**Crystals of three elements compared by minimum optical phonon frequency, maximum zone-centre phonon frequency without LO shift and mean nearest-neighbour distance**

For 6 crystals of three elements, minimum optical phonon frequency, maximum zone-centre phonon frequency without LO shift and mean nearest-neighbour distance were computed using WC in Quantum ESPRESSO, and the results are collected below. Mean atomic mass follows from the chemical formula alone and is given for comparison.

```
crystal           min. optical phonon at Γ (cm⁻¹)  max. phonon at Γ, no LO shift (cm⁻¹)  mean atomic mass (u)  mean nearest-neighbour distance (Å)
Bi2SeO2 (I4/mmm)                             54.8                                   434                 105.8                                2.506
InAlSb2 (P-4m2)                              47.8                                   308                  96.3                                2.712
HfTeF2 (P4/mmm)                             -89.6                                   442                  86.0                                2.234
CsK2P (Heusler)                              66.2                                   123                  60.5                                3.486
Ca3GeO (Pm-3m)                               65.7                                   345                  41.8                                2.528
Sc3InN4 (Pm-3m)                             158.2                                   529                  38.2                                2.261
```

- Between HfTeF2 (2.234 Å) and CsK2P (3.486 Å) lies the whole spread of mean nearest-neighbour distance in this table.
- A larger mean nearest-neighbour distance tends to come with a lower maximum zone-centre phonon frequency without LO shift in this set.
- Compare Sc3InN4 with HfTeF2. The mean nearest-neighbour distance of Sc3InN4 is 2.261 Å, that of HfTeF2 2.234 Å, and yet the maximum zone-centre phonon frequency without LO shift of Sc3InN4 (529 cm⁻¹) is higher than that of HfTeF2 (442 cm⁻¹).

Negative values in the phonon frequencies below are imaginary frequencies written with a minus sign. Where one appears, the structure is not stable as given.